This report covers 10 crystals of space group P3m1. Their minimum direct gaps were obtained from PBEsol calculations carried out with SIESTA. The crystal structures were relaxed beforehand with PBE+D3(BJ), a different method from the one used for these values. The mean atomic mass is not a calculated property here. It is taken straight from the composition given by the formula.

| crystal | minimum direct gap (eV) | mean atomic mass (u) |
|---|---|---|
| Al4SeS3 | 2.256 | 35 |
| Zr4SeS7 | 0.947 | 56 |
| Ga4SeS3 | 1.372 | 57 |
| Sn4SeS7 | 1.176 | 65 |
| WMoSeS3 | 1.187 | 76 |
| Mo2Se3S | 1.252 | 77 |
| In4SeS3 | 0.604 | 79 |
| WMoSe2S2 | 1.475 | 84 |
| Hf4SeS7 | 1.262 | 85 |
| W2Se3S | 1.377 | 106 |

Taken side by side, the minimum direct gap and the mean atomic mass of these crystals scatter without a clear pattern. The series Al4SeS3 2.256 eV, Ga4SeS3 1.372 eV, In4SeS3 0.604 eV replaces one element by the one below it in its group, and the minimum direct gap goes down every time. For Ga4SeS3 the minimum direct gap is 1.372 eV, for W2Se3S it is 1.377 eV, almost the same. Their mean atomic mass, on the other hand, is 57 u and 106 u. The minimum direct gap spans the range from 0.604 eV for In4SeS3 to 2.256 eV for Al4SeS3.